This table contains 15 crystals of space group Cmmm together with their transverse speed of sound, density of states near the Fermi level, maximum zone-centre phonon frequency without LO shift and mean nearest-neighbour distance. None of the values were taken from elsewhere, since I calculated all of them with PBEsol in the unnamed plane-wave code.

```json
[
  {"crystal": "V4C3", "transverse speed of sound (km/s)": 5.438, "DOS within 0.2 eV of the Fermi level (states/eV per atom)": 0.6, "max. phonon at Γ, no LO shift (cm⁻¹)": 768.72, "mean nearest-neighbour distance (Å)": 2.00},
  {"crystal": "Ti2NbVN4", "transverse speed of sound (km/s)": 5.325, "DOS within 0.2 eV of the Fermi level (states/eV per atom)": 0.5, "max. phonon at Γ, no LO shift (cm⁻¹)": 604.55, "mean nearest-neighbour distance (Å)": 2.09},
  {"crystal": "Y3TiN4", "transverse speed of sound (km/s)": 4.854, "DOS within 0.2 eV of the Fermi level (states/eV per atom)": 0.2, "max. phonon at Γ, no LO shift (cm⁻¹)": 627.33, "mean nearest-neighbour distance (Å)": 2.28},
  {"crystal": "NbWSi4", "transverse speed of sound (km/s)": 4.642, "DOS within 0.2 eV of the Fermi level (states/eV per atom)": 0.3, "max. phonon at Γ, no LO shift (cm⁻¹)": 399.57, "mean nearest-neighbour distance (Å)": 2.64},
  {"crystal": "MoSnO4", "transverse speed of sound (km/s)": 3.672, "DOS within 0.2 eV of the Fermi level (states/eV per atom)": 0.3, "max. phonon at Γ, no LO shift (cm⁻¹)": 712.72, "mean nearest-neighbour distance (Å)": 2.03},
  {"crystal": "IrRuO4", "transverse speed of sound (km/s)": 3.307, "DOS within 0.2 eV of the Fermi level (states/eV per atom)": 0.5, "max. phonon at Γ, no LO shift (cm⁻¹)": 716.82, "mean nearest-neighbour distance (Å)": 1.94},
  {"crystal": "V5Sn", "transverse speed of sound (km/s)": 3.189, "DOS within 0.2 eV of the Fermi level (states/eV per atom)": 0.9, "max. phonon at Γ, no LO shift (cm⁻¹)": 335.93, "mean nearest-neighbour distance (Å)": 2.53},
  {"crystal": "TiSiC", "transverse speed of sound (km/s)": 3.028, "DOS within 0.2 eV of the Fermi level (states/eV per atom)": 0.5, "max. phonon at Γ, no LO shift (cm⁻¹)": 753.92, "mean nearest-neighbour distance (Å)": 1.96},
  {"crystal": "Al4Ni3Pt", "transverse speed of sound (km/s)": 2.959, "DOS within 0.2 eV of the Fermi level (states/eV per atom)": 0.4, "max. phonon at Γ, no LO shift (cm⁻¹)": 388.10, "mean nearest-neighbour distance (Å)": 2.50},
  {"crystal": "AlW7", "transverse speed of sound (km/s)": 2.763, "DOS within 0.2 eV of the Fermi level (states/eV per atom)": 0.5, "max. phonon at Γ, no LO shift (cm⁻¹)": 351.66, "mean nearest-neighbour distance (Å)": 2.71},
  {"crystal": "In3CoNi2", "transverse speed of sound (km/s)": 2.641, "DOS within 0.2 eV of the Fermi level (states/eV per atom)": 0.6, "max. phonon at Γ, no LO shift (cm⁻¹)": 258.85, "mean nearest-neighbour distance (Å)": 2.57},
  {"crystal": "Cu3Rh", "transverse speed of sound (km/s)": 2.625, "DOS within 0.2 eV of the Fermi level (states/eV per atom)": 0.7, "max. phonon at Γ, no LO shift (cm⁻¹)": 279.56, "mean nearest-neighbour distance (Å)": 2.56},
  {"crystal": "Pd2Ru3Si3Ge2", "transverse speed of sound (km/s)": 2.589, "DOS within 0.2 eV of the Fermi level (states/eV per atom)": 0.3, "max. phonon at Γ, no LO shift (cm⁻¹)": 318.13, "mean nearest-neighbour distance (Å)": 2.56},
  {"crystal": "Ta5V", "transverse speed of sound (km/s)": 2.024, "DOS within 0.2 eV of the Fermi level (states/eV per atom)": 1.4, "max. phonon at Γ, no LO shift (cm⁻¹)": 216.64, "mean nearest-neighbour distance (Å)": 2.76},
  {"crystal": "GaIn3Se4", "transverse speed of sound (km/s)": 1.678, "DOS within 0.2 eV of the Fermi level (states/eV per atom)": 0.4, "max. phonon at Γ, no LO shift (cm⁻¹)": 146.48, "mean nearest-neighbour distance (Å)": 2.86}
]
```

The mean nearest-neighbour distance and the maximum zone-centre phonon frequency without LO shift mostly move in opposite directions: when the mean nearest-neighbour distance is larger, the maximum zone-centre phonon frequency without LO shift is usually lower. For NbWSi4 and V5Sn, the relation is reversed. The mean nearest-neighbour distance of NbWSi4 is larger (2.64 Å against 2.53 Å), but its maximum zone-centre phonon frequency without LO shift is higher (399.57 cm⁻¹ against 335.93 cm⁻¹). Of all the crystals in the table, GaIn3Se4 has the largest mean nearest-neighbour distance (2.86 Å) and IrRuO4 the smallest (1.94 Å).